## Calculated band gaps of crystals of space group Cm that contain selenium

The table lists the band gaps of 8 crystals of space group Cm that contain selenium, calculated with optB86b-vdW in VASP. The crystal structures were relaxed beforehand with PBE+D3(BJ). Mean atomic masses in the table follow from the formulas and are not outputs of the calculations.

```
crystal      band gap (eV)  mean atomic mass (u)
W2Se3S                 0.8                   106
TiPtTeSe3              0.0                   101
GaInTeSe               0.2                    98
GaIn3TeSe3             0.2                    97
W2SeS3                 0.9                    90
Sn3Se4S2               0.5                    82
Ga8Te3Se3S2            0.6                    78
Zr2SeS3                0.2                    60
```

No consistent trend connects the band gap with the mean atomic mass in this table. W2SeS3 shows the largest band gap in the table (0.9 eV), while TiPtTeSe3 shows the smallest band gap (0.0 eV). Averaged over the 5 crystals that contain sulfur, the band gap is 0.6 eV, compared with 0.1 eV for the remaining entries.